For 10 silicon vacancies, the defect formation energy and gap between filled and empty levels given below were obtained from PBE calculations performed in ABINIT.

```
crystal     crystal structure                                                                  defect  defect formation energy (eV)  gap between filled and empty levels (eV)
Si10GeSn                   Cm                             Si vacancy (site 7 of 10), cell of 23 atoms                          1.63                                      0.00
MoSi2                  P6_222                                            Si vacancy, cell of 26 atoms                          1.67                                      0.00
HfSiSe                 P4/nmm                                            Si vacancy, cell of 23 atoms                          2.27                                      0.00
Si5Ge6Sn                   Cm                              Si vacancy (site 2 of 5), cell of 35 atoms                          2.58                                      0.00
Si3Ge2SnN8                 Pm                              Si vacancy (site 1 of 3), cell of 27 atoms                          6.86                                      0.14
SiC                      Imm2  Si vacancy, +2.25% biaxial strain in the (110) plane, cell of 31 atoms                          7.41                                      0.00
Ge2SiN4                    Cc                                            Si vacancy, cell of 27 atoms                          9.60                                      0.11
SnSiO4               I4_1/amd                                            Si vacancy, cell of 35 atoms                         13.96                                      0.24
Zn2SiO4                 I-42d                                            Si vacancy, cell of 27 atoms                         14.18                                      0.28
SiO2                   P3_121                                            Si vacancy, cell of 26 atoms                         16.03                                      0.27
```

For the majority of entries, a higher defect formation energy is accompanied by a larger gap between filled and empty levels. Comparing the Si vacancy in SiC with the Si vacancy in Si3Ge2SnN8 gives a counterexample. The defect formation energy of the Si vacancy in SiC (7.41 eV) exceeds that of the Si vacancy in Si3Ge2SnN8 (6.86 eV), while the gap between filled and empty levels of the Si vacancy in SiC (0.00 eV) is smaller than that of the Si vacancy in Si3Ge2SnN8 (0.14 eV).

The defects are neutral, and their energies refer to atoms exchanged with the pure elements.